We begin with a table of 9 crystals of four elements and their band gap and effective hole mass. The values come from calculations with PBE+D3, carried out in GPAW 26.7.0.

| crystal | structure | band gap (eV) | hole mass (mₑ) |
|---|---|---|---|
| BaLiGaP2 | I-4m2 | 0.524 | 0.265 |
| Zn2CdHgS4 | P3m1 | 0.788 | 0.355 |
| AlGa2In2P5 | Cm | 1.314 | 0.217 |
| Ca2CdHgS4 | P3m1 | 0.993 | 0.390 |
| MgZnPI | P3m1 | 0.823 | 0.523 |
| BaSrCl2F2 | Imma | 5.658 | 1.467 |
| Zn3CdTe2Se2 | Cmm2 | 0.788 | 0.189 |
| Zn3CdSe2S2 | P3m1 | 0.807 | 0.353 |
| AlGa2InAs4 | Pm | 0.404 | 0.077 |

Crystals with a larger effective hole mass tend to have a larger band gap as well. Zn2CdHgS4 and AlGa2In2P5 are one example that goes against this tendency. Zn2CdHgS4 has the larger effective hole mass (0.355 mₑ against 0.217 mₑ), but its band gap is smaller: 0.788 eV against 1.314 eV. Of all the crystals listed, BaSrCl2F2 has the largest band gap, at 5.658 eV. The smallest band gap belongs to AlGa2InAs4, at 0.404 eV.

Band gaps calculated with PBE+D3 are usually smaller than measured ones. Whether all of these crystals can be made is a question that calculations of this kind leave open, and some of them exist only on paper.